**Calculated mean nearest-neighbour distance and band gap of crystals that contain yttrium**

Calculated with PBE in VASP, the mean nearest-neighbour distance and band gap of 12 crystals that contain yttrium are summarized in the following table. The mean atomic mass is not a calculated quantity but follows directly from the chemical formula.

```
crystal             mean atomic mass (u)  mean nearest-neighbour distance (Å)  band gap (eV)
Sr2YSbO6 (I4/m)                     48.2                                2.157            3.7
LaYGa2O6 (P-3m1)                    46.3                                2.020            2.5
YGa3N4 (Pc)                         44.3                                1.991            1.7
YScAlN3 (Imm2)                      33.8                                2.168            0.6
Y3Sc4AlN8 (Pm)                      36.6                                2.222            0.3
Y2ScAlN4 (P4mm)                     38.2                                2.132            0.3
YGaAs2 (P3m1)                       77.1                                2.580            0.2
Y3Ag3SiPb2 (P-62m)                 114.8                                2.880            0.0
YAlPd (P-62m)                       74.1                                2.787            0.0
Y2Pt2BiSb (R3m)                    149.8                                2.858            0.0
LiY2ZnIn2 (P-6m2)                   80.0                                2.913            0.0
GdY (R-3m)                         123.1                                3.579            0.0
```

A larger mean nearest-neighbour distance mostly goes together with a smaller band gap. For Sr2YSbO6 and YGa3N4, the trend does not hold: the mean nearest-neighbour distance is 2.157 Å for Sr2YSbO6 and 1.991 Å for YGa3N4, whereas the band gap is 3.7 eV and 1.7 eV, respectively, so the band gap of Sr2YSbO6 is larger. For Sr2YSbO6 and Y2ScAlN4, the mean nearest-neighbour distance is nearly identical (2.157 Å, 2.132 Å), while the band gap differs clearly (3.7 eV, 0.3 eV).

It should be kept in mind that calculations of this kind say nothing about whether all of these crystals can be made. Several exist only on paper.